### Calculation record: distance to the site's neighbours and change in volume per atom of point defects in crystals that contain titanium

Calculations with PET-MAD-S 1.6 in UPET 0.3.1 gave the distance to the site's neighbours and change in volume per atom of 10 point defects in crystals that contain titanium, which the table reports.

```
crystal        crystal structure                                                                defect  mean distance to neighbours (Å)  change in volume (%)
Ti                           fcc                                            Hf-doped, cell of 27 atoms                           2.9806                 1.032
TiSn3Se4S4                    Cm                                            Br-doped, cell of 24 atoms                           2.8610                 2.218
Ti2Al2Cu2PtIr              P-4m2                                            Pb-doped, cell of 32 atoms                           2.8181                 2.367
Ti4Ni4Si3Ge                   Pm                                                                25% Sc                           2.7747                 3.161
BaTiO3                       R3m  La-doped, −1.6% biaxial strain in the (0001) plane, cell of 35 atoms                           2.7513                -1.417
Ti3MoSi8                    Imm2                                            Hf-doped, cell of 60 atoms                           2.7022                 0.731
Zr4HfTiN6                     Cm                                                              5.56% Se                           2.4804                 3.981
TiTaNb2N4                   P3m1                                            Bi-doped, cell of 32 atoms                           2.3670                 3.354
ZrHfTi2N4                 I4/mmm                                            Ta-doped, cell of 32 atoms                           2.1857                -0.734
Ti4CN3                     Pm-3m                                                                25% Nb                           2.1547                 3.014
```

The change in volume per atom and the distance to the site's neighbours appear unrelated in these data. In the table, the change in volume per atom of Zr4HfTiN6 with 5.56% Se (3.981 %) is the largest, and that of La-doped BaTiO3 (-1.417 %) the smallest.